The table below lists the outward shift of the neighbours and density of states near the Fermi level of 7 point defects in crystals that contain titanium. I calculated all values with PBEsol in GPAW 26.7.0.

```
crystal    crystal structure                                                      defect  mean outward shift of neighbours (Å)  DOS within 0.4 eV of the Fermi level (states/eV per atom)
HfTi3Si8                Amm2  Si vacancy (next to 2 Hf, 4 Si and 2 Ti), cell of 35 atoms                                 −0.02                                                       0.30
Ti2SnCN2                P3m1                  N vacancy (next to 6 Ti), cell of 23 atoms                                  0.08                                                       0.35
Ti4AlAsC2              P-6m2                         Al-on-As antisite, cell of 32 atoms                                  0.06                                                       0.43
TiSi                    Cmmm                         Si-on-Ti antisite, cell of 32 atoms                                 −0.03                                                       0.60
Ti3AlC                 Pm-3m                          C-on-Al antisite, cell of 35 atoms                                  0.01                                                       0.66
Ti5Te4                  I4/m                 Ti vacancy (12-fold site), cell of 26 atoms                                 −0.03                                                       0.82
Ti2Ga               P6_3/mmc                 Ti vacancy (11-fold site), cell of 35 atoms                                 −0.06                                                       1.08
```

If I sort the table by density of states near the Fermi level, the Ti vacancy in Ti2Ga comes out on top at 1.08 states/eV per atom and the Si vacancy in HfTi3Si8 at the bottom at 0.30 states/eV per atom. Crystals with a higher density of states near the Fermi level mostly turn out to have a smaller outward shift of the neighbours. The Al-on-As antisite in Ti4AlAsC2 and the Si vacancy in HfTi3Si8 break the pattern. With 0.43 states/eV per atom, the Al-on-As antisite in Ti4AlAsC2 has the higher density of states near the Fermi level (against 0.30 states/eV per atom for the Si vacancy in HfTi3Si8), while its outward shift of the neighbours of 0.06 Å is larger than the −0.02 Å of the Si vacancy in HfTi3Si8.